# Calculated maximum atomic spin moment and substitution energy of selenium-doped crystals

The table below gives the maximum atomic spin moment and substitution energy of 9 selenium-doped crystals, calculated with PBEsol in VASP.

```
crystal   crystal structure                                                               defect  max. spin moment of an atom (μB)  substitution energy (eV)
PbClF                  Pmmn    Se-doped, −2% biaxial strain in the (100) plane, cell of 24 atoms                              0.32                     5.484
CuPN2                 I-42d                                           Se-doped, cell of 40 atoms                              0.17                     4.203
ScAlN2                 P3m1                                           Se-doped, cell of 36 atoms                              0.12                     3.517
LiH2BrO                Cmcm                                           Se-doped, cell of 40 atoms                              0.45                     2.895
Li3ClO                Pm-3m                                           Se-doped, cell of 40 atoms                              0.24                     2.836
ZnCN2                 I-42d                                           Se-doped, cell of 32 atoms                              0.25                     2.672
Mg3Br4F2             I4/mmm                                           Se-doped, cell of 36 atoms                              0.46                     2.298
FeP                    Pnma  Se-doped, +4.5% biaxial strain in the (001) plane, cell of 32 atoms                              0.79                     1.127
CsBrF4                 Immm                                           Se-doped, cell of 24 atoms                              0.46                    −1.357
```

The maximum atomic spin moments and substitution energies broadly run in opposite directions: crystals with a larger maximum atomic spin moment mostly show a lower substitution energy. The tendency does not hold for Se-doped PbClF and Se-doped ScAlN2. Here the crystal with the larger maximum atomic spin moment, Se-doped PbClF (0.32 μB against 0.12 μB), has the higher substitution energy (5.484 eV against 3.517 eV). The comparison of Se-doped LiH2BrO with Se-doped ZnCN2 gives a further exception. The maximum atomic spin moment is 0.45 μB for Se-doped LiH2BrO and 0.25 μB for Se-doped ZnCN2, so Se-doped LiH2BrO has the larger maximum atomic spin moment, yet its substitution energy of 2.895 eV is higher than the value of 2.672 eV for Se-doped ZnCN2.